Minimum optical phonon frequency and elastic constant C44 across crystals that contain caesium

Below are calculated minimum optical phonon frequency and elastic constant C44 for 10 crystals that contain caesium. Method: PBEsol, program: VASP.

```
crystal	structure	min. optical phonon at Γ (cm⁻¹)	C44 (GPa)
Cs2RbI3	I4/mmm	19.8	2.3
Cs2Sn2O3	R-3m	35.1	10.0
Cs2HgSe	Heusler	37.8	12.7
CsZnCl3	cubic perovskite	38.9	25.2
ThCs2F6	P-62m	39.5	13.5
Cs2PtBr6	Fm-3m	41.7	8.0
Cs2PdCl6	Fm-3m	50.4	7.8
CsNaH2	R-3m	61.0	12.2
Cs2HgS2O6	R-3m	63.5	9.8
CsCdF3	cubic perovskite	77.2	21.0
```

Of all the crystals here, Cs2RbI3 has the lowest elastic constant C44, 2.3 GPa, and CsZnCl3 the highest, 25.2 GPa. Minimum optical phonon frequency and elastic constant C44 show no clear connection in this set of crystals.